The workflow computed outward shift of the neighbours, maximum shift of a host atom and defect formation energy for 19 point defects in crystals that contain tellurium. It used PBEsol as the method and GPAW 26.7.0 as the program. The results are collected in the following table.

| crystal | crystal structure | defect | mean outward shift of neighbours (Å) | max. shift of a host atom (Å) | defect formation energy (eV) |
|---|---|---|---|---|---|
| InBi2SbTe6 | – | Bi vacancy (site 1 of 2), sheet, cell of 19 atoms | 0.0 | 1.999 | 1.879 |
| RhTe2 | Pa-3 | Te vacancy, cell of 23 atoms | 0.0 | 0.339 | 2.061 |
| Ga6TeSe5 | – | Ga vacancy (next to 1 Ga, 2 Se and 1 Te), sheet, cell of 35 atoms | −0.3 | 1.417 | 2.079 |
| Zn2HgTe2Se | P3m1 | Hg-on-Te antisite (next to 4 Zn), cell of 24 atoms | 0.0 | 0.134 | 2.385 |
| Na2Li2TeSe | R3m | Se vacancy, cell of 23 atoms | 0.0 | 0.436 | 3.670 |
| Zn2Cd2TeSe3 | P3m1 | Zn vacancy (next to 1 Se and 3 Te), cell of 31 atoms | −0.2 | 0.168 | 2.386 |
| BaLi3GaTe4 | P-43m | Te vacancy, cell of 35 atoms | 0.2 | 1.338 | 1.046 |
| Zn2TeSe | R3m | Te vacancy, cell of 27 atoms | −0.4 | 0.759 | 2.558 |
| Cd4TeSe3 | P-43m | Te-on-Cd antisite, cell of 32 atoms | 0.1 | 0.246 | 2.509 |
| Zn7HgTe2S6 | P3m1 | S vacancy (site 3 of 6), cell of 47 atoms | −0.4 | 0.608 | 1.291 |
| LiGaTe2 | R3m | Te vacancy (next to 3 Ga and 1 Li), cell of 27 atoms | −0.1 | 0.158 | 2.931 |
| Bi3SbTe4SeS | – | Sb-on-Bi antisite (next to 1 Se and 5 Te), sheet, cell of 20 atoms | −0.1 | 0.082 | 0.214 |
| SnPbTeS | R3m | Pb vacancy, cell of 27 atoms | 0.1 | 0.246 | 1.016 |
| GeBiTe2 | R-3m | Bi vacancy, cell of 27 atoms | −0.1 | 0.209 | −0.525 |
| RhTe | NiAs type | Rh-on-Te antisite, cell of 32 atoms | −0.1 | 0.085 | 1.068 |
| Ga2TeS2 | I4_1md | S vacancy, cell of 29 atoms | 0.0 | 1.010 | 2.103 |
| CdPbTe2 | R-3m | Pb-on-Cd antisite, cell of 28 atoms | 0.1 | 0.147 | −0.172 |
| InSbTe2Se | – | Te vacancy (next to 3 Sb), sheet, cell of 34 atoms | −0.1 | 0.176 | 1.338 |
| ScTaGe2Te2 | P4mm | Te-on-Ge antisite, cell of 24 atoms | 0.1 | 0.172 | 0.773 |

Of all crystals in the table, the Se vacancy in Na2Li2TeSe has the highest defect formation energy, with 3.670 eV. The Bi vacancy in GeBiTe2 has the lowest, with −0.525 eV. Knowing the defect formation energy of a crystal in this table says little about its outward shift of the neighbours. The mean defect formation energy is 0.523 eV for the 3 crystals that contain bismuth and 1.815 eV for all others. The defect formation energy is almost equal for the Te vacancy in Zn2TeSe (2.558 eV) and the Te-on-Cd antisite in Cd4TeSe3 (2.509 eV). The outward shift of the neighbours, however, is −0.4 Å for the first and 0.1 Å for the second.

The workflow treats the defects as neutral. The reference for exchanged atoms is the pure elements.